**Crystals that contain tin compared by elastic constant C44 and elastic constant C11**

This table covers 7 crystals that contain tin. Its columns hold the elastic constant C44 and elastic constant C11, which we obtain from PBE+D3(BJ) calculations in VASP 6.6.1.

<table>
<tr><th>crystal</th><th>structure</th><th>C44 (GPa)</th><th>C11 (GPa)</th></tr>
<tr><td>TiSnSe4</td><td>P-3m1</td><td>10.83</td><td>111.9</td></tr>
<tr><td>HfSn3Se6S2</td><td>P3m1</td><td>10.58</td><td>113.5</td></tr>
<tr><td>SnSeS</td><td>P-3m1</td><td>11.17</td><td>113.7</td></tr>
<tr><td>TiSnSeS3</td><td>P3m1</td><td>12.56</td><td>129.9</td></tr>
<tr><td>La3Sn</td><td>Cu3Au type</td><td>34.62</td><td>72.4</td></tr>
<tr><td>Sn3PbI8</td><td>P-3m1</td><td>6.99</td><td>28.5</td></tr>
<tr><td>ZnSnO2</td><td>I4mm</td><td>21.85</td><td>112.2</td></tr>
</table>

Knowing the elastic constant C44 of a crystal in this table tells us little about its elastic constant C11. If we take the 4 crystals that contain selenium, their elastic constant C11 averages 117.2 GPa. The rest average 71.0 GPa. Of all entries, TiSnSeS3 shows the highest elastic constant C11 (129.9 GPa), while Sn3PbI8 shows the lowest elastic constant C11 (28.5 GPa).